# Computed change in volume per atom and distance to the site's neighbours of indium-doped crystals

Given below: change in volume per atom and distance to the site's neighbours of 13 indium-doped crystals. All values were calculated with r2SCAN, using the unnamed code.

```
crystal,crystal structure,defect,change in volume (%),mean distance to neighbours (Å)
ZnCd3SeS3,Ima2,"In-doped, cell of 32 atoms",2.662,2.5861
ZnMoO4,P2/c,"In-doped, cell of 24 atoms",2.543,2.1534
ZnCu2GeTe4,I-4,"In-doped, cell of 32 atoms",2.435,2.8049
Zn3N2,Ia-3,"In-doped, cell of 40 atoms",2.396,2.1876
Si8Ge3Sn,Cm,"In-doped, cell of 24 atoms",2.260,2.5645
HgPt2Se3,P-3m1,"In-doped, cell of 36 atoms",1.885,2.6812
Ga2HgS4,I-4,"In-doped, cell of 35 atoms",1.455,2.5669
Ge3Sn,P6_3mc,"In-doped, cell of 32 atoms",1.127,2.6421
CdS,wurtzite,"In-doped, cell of 36 atoms",1.008,2.5354
Si,I4_1/amd,"In-doped, +1% biaxial strain in the (001) plane, cell of 54 atoms",0.492,2.5236
Y2CdS4,spinel,"In-doped, cell of 28 atoms",0.264,2.5834
IrSn2,fluorite,"In-doped, cell of 24 atoms",0.068,2.7946
ZrTiPb2O6,P4mm,"In-doped, cell of 30 atoms",-0.079,2.2879
```

In this table, change in volume per atom and distance to the site's neighbours show no clear relation. The distance to the site's neighbours is largest for In-doped ZnCu2GeTe4 (2.8049 Å) and smallest for In-doped ZnMoO4 (2.1534 Å). The 3 crystals that contain germanium have a mean distance to the site's neighbours of 2.6705 Å, the others one of 2.4900 Å. In-doped ZnCu2GeTe4 and In-doped Zn3N2: change in volume per atom 2.435 % and 2.396 %, distance to the site's neighbours 2.8049 Å and 2.1876 Å. Almost equal in the one, clearly apart in the other.